## Summary of maximum gap near the Fermi level, change in volume per atom and distance to the site's neighbours for point defects in crystals that contain selenium

For 7 point defects in crystals that contain selenium, the maximum gap near the Fermi level, change in volume per atom and distance to the site's neighbours were calculated with r2SCAN+D4, using the unnamed code, and are summarised in the table.

```json
[
  {"crystal": "MgSe", "crystal structure": "wurtzite", "defect": "Ca-doped, cell of 36 atoms", "max. gap near the Fermi level (eV)": 3.4, "change in volume (%)": 1.645, "mean distance to neighbours (Å)": 2.78},
  {"crystal": "ZnInAsSe", "crystal structure": "R3m", "defect": "Cd-doped, cell of 28 atoms", "max. gap near the Fermi level (eV)": 0.6, "change in volume (%)": 1.430, "mean distance to neighbours (Å)": 2.67},
  {"crystal": "ZnCu2SiSe4", "crystal structure": "Pmn2_1", "defect": "12.5% Cd", "max. gap near the Fermi level (eV)": 1.0, "change in volume (%)": 0.770, "mean distance to neighbours (Å)": 2.63},
  {"crystal": "Ga2TeSe", "crystal structure": "R3m", "defect": "Cl-doped, −0.5% biaxial strain in the (0001) plane, cell of 28 atoms", "max. gap near the Fermi level (eV)": 0.9, "change in volume (%)": -0.372, "mean distance to neighbours (Å)": 2.61},
  {"crystal": "GaSe", "crystal structure": "P-6m2", "defect": "Cu-doped, cell of 32 atoms", "max. gap near the Fermi level (eV)": 0.8, "change in volume (%)": -1.877, "mean distance to neighbours (Å)": 2.34},
  {"crystal": "Bi2SeO2", "crystal structure": "I4/mmm", "defect": "25% In", "max. gap near the Fermi level (eV)": 1.4, "change in volume (%)": 1.021, "mean distance to neighbours (Å)": 2.22},
  {"crystal": "BiSeO", "crystal structure": "I4/mmm", "defect": "P-doped, cell of 30 atoms", "max. gap near the Fermi level (eV)": 0.4, "change in volume (%)": -0.479, "mean distance to neighbours (Å)": 2.21}
]
```

Of the crystals listed, Ca-doped MgSe has the largest change in volume per atom, at 1.645 %, and Cu-doped GaSe the smallest, at -1.877 %. Crystals with a larger distance to the site's neighbours tend to have a larger change in volume per atom as well, though not without exceptions. One departure from this is found for Cl-doped Ga2TeSe compared with Bi2SeO2 with 25% In. The distance to the site's neighbours is larger for Cl-doped Ga2TeSe (2.61 Å against 2.22 Å), but the change in volume per atom is smaller (-0.372 % against 1.021 %). A similar distance to the site's neighbours does not imply a similar change in volume per atom: Bi2SeO2 with 25% In and P-doped BiSeO, with 2.22 Å and 2.21 Å, have a change in volume per atom of 1.021 % and -0.479 %, respectively.